# Substitution energy, change in volume per atom and distance to the site's neighbours of point defects in crystals that contain carbon

The numbers below are calculated, not measured. They give substitution energy, change in volume per atom and distance to the site's neighbours for 9 point defects in crystals that contain carbon, from PET-MAD-S 1.6 runs in UPET 0.3.1.

```
crystal	crystal structure	defect	substitution energy (eV)	change in volume (%)	mean distance to neighbours (Å)
TiTaNb2C2	P3m1	V-doped, cell of 24 atoms	0.5	-1.23	2.087
VAlC2	R3m	Ga-doped, cell of 28 atoms	0.9	0.32	2.034
TiMoC	P3m1	B-doped, cell of 27 atoms	0.7	0.64	2.157
Si2GeC	P3m1	N-doped, cell of 48 atoms	-0.1	0.83	2.088
Si4GeC3	Amm2	Ga-doped, cell of 32 atoms	-0.6	1.01	2.144
NbSiC2	R3m	Al-doped, cell of 28 atoms	-0.2	1.41	2.042
HfTaC2	R-3m	F-doped, cell of 28 atoms	-2.3	1.47	2.474
Ti3CN2	P-3m1	Sn-doped, cell of 24 atoms	6.1	2.38	2.169
W2C	P-31m	Cl-doped, cell of 27 atoms	5.4	4.16	2.388
```

For substitution energy, Sn-doped Ti3CN2 is at the top with 6.1 eV. F-doped HfTaC2 is at the bottom with -2.3 eV. In this set, substitution energy and change in volume per atom look unrelated. The defect energies assume neutral defects. Atoms are exchanged with the pure elements.